Table of densities of states near the Fermi level for crystals of space group P4/mmm that contain oxygen

For 11 crystals of space group P4/mmm that contain oxygen I ran MS2 calculations in VASP. The table shows the resulting densities of states near the Fermi level. I took the crystal structures from an earlier relaxation with r2SCAN and did not relax them again. The average atomic mass is fixed by the formula, so it doesn't depend on the calculations.

| crystal | DOS within 0.2 eV of the Fermi level (states/eV per atom) | mean atomic mass (u) |
|---|---|---|
| BaCaNb2O6 | 0.253 | 46 |
| TaPb2BiO6 | 0.179 | 90 |
| Ba2TaAsO6 | 0.051 | 63 |
| LaYTi2O6 | 0.403 | 42 |
| Ba2TaBiO6 | 0.101 | 76 |
| NaLaNb2O6 | 0.283 | 44 |
| Ca2ScVO6 | 0.083 | 27 |
| BaSrNb2O6 | 0.258 | 51 |
| Sr2TiRuO6 | 0.162 | 42 |
| BaTa2PbO6 | 0.341 | 80 |
| Ba2TaPO6 | 0.047 | 58 |

The density of states near the Fermi level ranges from 0.047 states/eV per atom for Ba2TaPO6 up to 0.403 states/eV per atom for LaYTi2O6. The mean atomic mass tells you little about the density of states near the Fermi level in this table. I don't see a consistent pattern.